Here are 9 films with (100) faces with their band gap and electron affinity. The values come from AM05 calculations run in SIESTA 5.4.2.

\begin{tabular}{lrrrr}
\hline
crystal & crystal structure & film & band gap (eV) & electron affinity (eV) \\
\hline
NbCuO3(100) & C2/m & 5.1 Å & 1.925 & 4.3 \\
TiSnO4(100) & I-4m2 & 7.8 Å & 2.429 & 4.6 \\
Cs5Sr2Sb3(100) & I4/mmm & 11.7 Å & 0.404 & 0.9 \\
ZrHfO4(100) & P2\_1 & 10.1 Å & 3.344 & 3.5 \\
Cd2SeS(100) & Pmn2\_1 & 8.6 Å & 1.745 & 4.0 \\
AlGa3O6(100) & – & 12 Å, Al at the surface & 2.364 & 4.4 \\
BaIF(100) & P4/nmm & 9.2 Å & 4.328 & 0.7 \\
Ga2O3(100) & – & 12 Å, Ga at the surface & 2.009 & 5.1 \\
Ga3InO6(100) & – & 12 Å, In at the surface & 2.043 & 4.8 \\
\hline
\end{tabular}

The largest band gap belongs to BaIF(100) (4.328 eV), the smallest to Cs5Sr2Sb3(100) (0.404 eV). Band gap and electron affinity don't follow each other in any obvious way here.